Listed below are 12 crystals of space group P-6 together with their net spin moment per atom and mean nearest-neighbour distance, as calculated with PBE using VASP. The mean atomic mass follows from the chemical formula, so it does not depend on the calculations.

\begin{tabular}{lrrr}
\hline
crystal & mean atomic mass (u) & net moment per atom (μB) & mean nearest-neighbour distance (Å) \\
\hline
Co4AgRh & 74.4 & 1.3 & 2.54 \\
Mn3Co3As2P & 58.0 & 1.0 & 2.32 \\
Fe6As2P & 57.3 & 1.0 & 2.30 \\
Fe3Pt3Sb2As & 119.0 & 0.9 & 2.62 \\
Ba2MnS3 & 71.0 & 0.8 & 2.58 \\
CrWO2 & 67.0 & 0.8 & 2.04 \\
ZrCrO2 & 43.8 & 0.6 & 2.13 \\
Co3Pd3Si2Ge & 69.4 & 0.3 & 2.39 \\
Sr2CuS3 & 55.8 & 0.2 & 2.45 \\
Ba2CuS3 & 72.4 & 0.2 & 2.51 \\
Ba2CuSe3 & 95.9 & 0.1 & 2.63 \\
Y2Ni12As7 & 67.0 & 0.0 & 2.41 \\
\hline
\end{tabular}

Among these crystals, Ba2CuSe3 has the largest mean nearest-neighbour distance, at 2.63 Å, and CrWO2 the smallest, at 2.04 Å. The table shows a tendency for the mean nearest-neighbour distance to be larger in crystals whose mean atomic mass is higher. The trend does not hold for CrWO2 and Sr2CuS3. Although the mean atomic mass of CrWO2 is higher, at 67.0 u compared with 55.8 u, its mean nearest-neighbour distance is smaller: 2.04 Å against 2.45 Å.